**Table of Poisson's ratio and Young's modulus for crystals of space group Imm2**

Calculations with PET-MAD-S 1.6 in UPET were carried out for 10 crystals of space group Imm2, and the resulting Poisson's ratio and Young's modulus are collected below.

\begin{tabular}{lrr}
\hline
crystal & Poisson's ratio & Young's modulus (GPa) \\
\hline
HfTi2CN2 & 0.2303 & 395.33 \\
Sc2AlGaN4 & 0.1994 & 375.61 \\
B5SbP4 & 0.1617 & 322.94 \\
Ge2SnC3 & 0.1928 & 300.53 \\
HfMoP2 & 0.2297 & 252.30 \\
Si5Ge2C3 & 0.2184 & 237.30 \\
Si4GeC & 0.2493 & 167.10 \\
Al5As3P2 & 0.2519 & 107.34 \\
Al5Sb4P & 0.2635 & 77.99 \\
RbSrBi & 0.2656 & 25.13 \\
\hline
\end{tabular}

On the whole, the Young's modulus is lower where the Poisson's ratio is higher, although the tendency is not strict. The tendency does not hold for HfTi2CN2 compared with Ge2SnC3. With Poisson's ratio values of 0.2303 and 0.1928, their Young's moduli are 395.33 GPa and 300.53 GPa, so the Young's modulus of HfTi2CN2 is higher.